## Calculated minimum optical phonon frequency and volume per atom of crystals that contain aluminium

For 13 crystals that contain aluminium, I computed the minimum optical phonon frequency and volume per atom with SevenNet 0.13.0 at the SevenNet-0 level, and the results are collected in the following table. Unlike the other columns, the mean atomic mass was not calculated but derived from the formula of each crystal.

| crystal | structure | min. optical phonon at Γ (cm⁻¹) | volume per atom (Å³) | mean atomic mass (u) |
|---|---|---|---|---|
| LiTi2AlO6 | P4/mmm | -317.23 | 11.162 | 22.57 |
| LaScAl2O6 | P4/mmm | -241.71 | 10.416 | 33.38 |
| SrAl2SnO6 | I-42m | -205.28 | 10.685 | 35.63 |
| Al4CuRu | P4/mmm | 85.94 | 16.967 | 45.42 |
| BaHfAl2O6 | Imm2 | -183.53 | 11.176 | 46.58 |
| LuAl2BiO6 | R32 | -110.92 | 10.528 | 53.39 |
| TaNb2Al7Co2 | Cm | 69.91 | 15.181 | 56.13 |
| AlAg3O3 | R32 | -98.09 | 15.225 | 56.94 |
| AlAgSeO | R3m | 35.52 | 19.124 | 57.46 |
| Al6Cu4IrRu | P2/m | -71.85 | 14.250 | 59.11 |
| AlGaSbAs | R3m | 60.42 | 26.990 | 73.35 |
| Al2CoPt | Heusler | 65.42 | 13.034 | 76.99 |
| Sc2Al2GaSb5 | Imm2 | 13.90 | 32.239 | 82.24 |

A higher minimum optical phonon frequency usually goes together with a larger volume per atom in this table. TaNb2Al7Co2 does not fit this tendency: its minimum optical phonon frequency is higher than that of Sc2Al2GaSb5 (69.91 cm⁻¹ against 13.90 cm⁻¹), yet its volume per atom is smaller (15.181 Å³ against 32.239 Å³). Another case I found runs against the trend as well. For Al2CoPt the minimum optical phonon frequency is 65.42 cm⁻¹ and for AlAg3O3 it is -98.09 cm⁻¹, so Al2CoPt has the higher minimum optical phonon frequency. Even so, the volume per atom of Al2CoPt, 13.034 Å³, is smaller than that of AlAg3O3, 15.225 Å³. Al4CuRu has the highest minimum optical phonon frequency in the table, at 85.94 cm⁻¹, while LiTi2AlO6 has the lowest, at -317.23 cm⁻¹. Crystals that contain oxygen, of which there are 7, average -160.18 cm⁻¹ in minimum optical phonon frequency, while the others average 37.29 cm⁻¹.

I list imaginary phonon frequencies in the table as negative numbers. Wherever one appears, the structure is not stable in this form.